## Point defects in crystals that contain tantalum: calculated maximum gap near the Fermi level and maximum atomic spin moment

We report the maximum gap near the Fermi level and maximum atomic spin moment of 6 point defects in crystals that contain tantalum. Each value was calculated with PBE0@PBE, as implemented in GPAW. All structures used here were relaxed beforehand with r2SCAN.

| crystal | crystal structure | defect | max. gap near the Fermi level (eV) | max. spin moment of an atom (μB) |
|---|---|---|---|---|
| Ta3NbN4O4 | Cm | 12.5% C | 1.7 | 0.165 |
| TaNO | P2_1/c | P-doped, cell of 24 atoms | 1.8 | 0.218 |
| YTaSi2O8 | I-4 | Si vacancy (site 1 of 2), cell of 23 atoms | 2.7 | 0.432 |
| TaNbO5 | Pm | N-doped, cell of 28 atoms | 2.8 | 0.269 |
| Cs3TaO8 | I-42m | N-doped, cell of 24 atoms | 4.2 | 0.242 |
| LuYTa2O8 | C2 | 12.5% F | 4.4 | 0.504 |

The maximum gap near the Fermi level spans from 1.7 eV for Ta3NbN4O4 with 12.5% C to 4.4 eV for LuYTa2O8 with 12.5% F. Crystals with a larger maximum atomic spin moment tend to have a larger maximum gap near the Fermi level as well. The Si vacancy in YTaSi2O8 departs from this trend. Its maximum atomic spin moment is larger than that of N-doped Cs3TaO8 (0.432 μB against 0.242 μB), yet its maximum gap near the Fermi level is smaller (2.7 eV against 4.2 eV).